This table gives volume per atom, density and lattice thermal conductivity at 300 K for 6 crystals of two elements. They were computed in UPET at the PET-MAD-S 1.6 level.

```
crystal	volume per atom (Å³)	density (g/cm³)	lattice thermal conductivity at 300 K (W/(m K))
Al2O3 (R-3c)	8.51	3.977	31.98
MgO (rock salt)	9.28	3.607	53.36
SnO2 (rutile)	12.08	6.904	42.86
GeO2 (I-42d)	15.95	3.630	14.65
Si5Ge (P3m1)	20.55	2.869	70.22
Na2Te (antifluorite)	31.98	3.005	3.69
```

SnO2 has the highest density, 6.904 g/cm³, while Si5Ge has the lowest, 2.869 g/cm³. Where the volume per atom is larger, the density is mostly lower.

The tendency does not hold for SnO2 and Al2O3. Although the volume per atom of SnO2, 12.08 Å³, is larger than that of Al2O3, 8.51 Å³, its density of 6.904 g/cm³ is higher than the 3.977 g/cm³ of Al2O3. Although its atoms take up more room, SnO2 is denser than Al2O3. The reason is the mean atomic mass: 50 u for SnO2 against 20 u for Al2O3. Density is mean atomic mass over volume per atom, and here the mass outweighs the volume.